This file holds minimum direct gaps for 6 crystals of space group I4_1/a. The values come from PBE calculations run in SIESTA. Structure relaxation was done with PBEsol prior to the calculations listed here. Unlike the other values, the mean atomic mass does not come from the calculations. It is fixed by the formula.

```
crystal,mean atomic mass (u),minimum direct gap (eV)
LaNbO4,49.30,4.17
WPbO4,75.84,3.20
BiVO4,53.99,2.19
NbO2,41.63,0.47
ZrHfO4,55.62,4.27
CaMoO4,33.34,3.28
```

In this table, the mean atomic mass says little about the minimum direct gap. The minimum direct gap is largest for ZrHfO4 and smallest for NbO2. The values are 4.27 eV and 0.47 eV.